I calculated the transverse speed of sound, elastic constant C12 and density of 10 crystals that contain fluorine with SevenNet-l3i5 in SevenNet, and the table below lists the results.

\begin{tabular}{lrrr}
\hline
crystal & transverse speed of sound (km/s) & C12 (GPa) & density (g/cm³) \\
\hline
RbKMg2F6 (Fm-3m) & 3.46 & 39 & 3.5 \\
RbKCa2F6 (Fm-3m) & 3.02 & 19 & 2.9 \\
Sr2Li2SeSF2 (P4mm) & 2.76 & 22 & 3.8 \\
Na6Se2ClO8F (Fm-3m) & 2.71 & 26 & 2.7 \\
MgAgF3 (cubic perovskite) & 2.70 & 48 & 5.0 \\
ZnF2 (rutile) & 2.64 & 83 & 4.7 \\
La2HS2F (P-6m2) & 2.63 & 87 & 5.3 \\
BaSrNF (R3m) & 2.30 & 26 & 5.0 \\
Eu3In2O5F2 (I4/mmm) & 2.20 & 100 & 7.0 \\
CsRbGeF6 (P3m1) & 1.38 & 13 & 4.0 \\
\hline
\end{tabular}

I see the transverse speed of sound and the density moving in opposite directions in most cases: a crystal with a higher transverse speed of sound usually has a lower density. Compare La2HS2F with CsRbGeF6: the first has the higher transverse speed of sound (2.63 km/s against 1.38 km/s) and still the higher density (5.3 g/cm³ against 4.0 g/cm³).

A further exception appears when I compare RbKMg2F6 with Na6Se2ClO8F. RbKMg2F6 has the higher transverse speed of sound of the two, 3.46 km/s against 2.71 km/s, yet the density of RbKMg2F6 is higher, with 3.5 g/cm³ against 2.7 g/cm³ for Na6Se2ClO8F. The highest transverse speed of sound here belongs to RbKMg2F6, at 3.46 km/s. At the other end is CsRbGeF6, with 1.38 km/s. Na6Se2ClO8F and MgAgF3 are almost equal in transverse speed of sound, at 2.71 km/s and 2.70 km/s. Their densities, 2.7 g/cm³ and 5.0 g/cm³, are not.